### Calculated volume per atom and density of crystals that contain silicon

The table lists the volume per atom and density of 12 crystals that contain silicon, calculated with optB88-vdW in VASP. Of the quantities in the table, the mean atomic mass alone is fixed by the formula and is not a calculated result.

| crystal | volume per atom (Å³) | mean atomic mass (u) | density (g/cm³) |
|---|---|---|---|
| SiO2 (I-42d) | 14.59 | 20.03 | 2.3 |
| SiC (zinc blende) | 10.51 | 20.05 | 3.2 |
| SiC (P6_3mc) | 10.50 | 20.05 | 3.2 |
| Si3Sn (P3m1) | 24.04 | 50.74 | 3.5 |
| SiSe2 (Ibam) | 28.26 | 62.01 | 3.6 |
| SiGe (R3) | 20.08 | 50.36 | 4.2 |
| TiSi (Cmmm) | 14.71 | 37.98 | 4.3 |
| TiVSi4 (F222) | 13.61 | 35.19 | 4.3 |
| FeCoSi4 (R-3m) | 13.02 | 37.85 | 4.8 |
| NbSi2 (P6_222) | 15.00 | 49.69 | 5.5 |
| Cu3SiTe (Pmmm) | 18.24 | 69.26 | 6.3 |
| TaSi2 (P6_222) | 14.84 | 79.04 | 8.8 |

Density and mean atomic mass are positively correlated in this set: crystals whose density is higher mostly have a higher mean atomic mass. FeCoSi4 and Si3Sn run counter to this tendency. With 4.8 g/cm³, FeCoSi4 has a higher density than Si3Sn with 3.5 g/cm³, but a lower mean atomic mass: 37.85 u compared with 50.74 u. Although the atoms of Si3Sn are heavier, it is the less dense of the two, because they take up more room: a volume per atom of 24.04 Å³ against 13.02 Å³ for FeCoSi4. Since density is the mean atomic mass divided by the volume per atom, this accounts for the difference entirely. NbSi2 and SiSe2 form another such case. With 5.5 g/cm³, NbSi2 has a higher density than SiSe2 with 3.6 g/cm³, but its mean atomic mass is lower, at 49.69 u against 62.01 u. The volume per atom is 28.26 Å³ for SiSe2 and 15.00 Å³ for NbSi2. This difference is sufficient to make SiSe2 the less dense crystal even though its atoms are heavier, as density is the ratio of mean atomic mass to volume per atom. Among these crystals, TaSi2 has the highest density (8.8 g/cm³) and SiO2 the lowest density (2.3 g/cm³).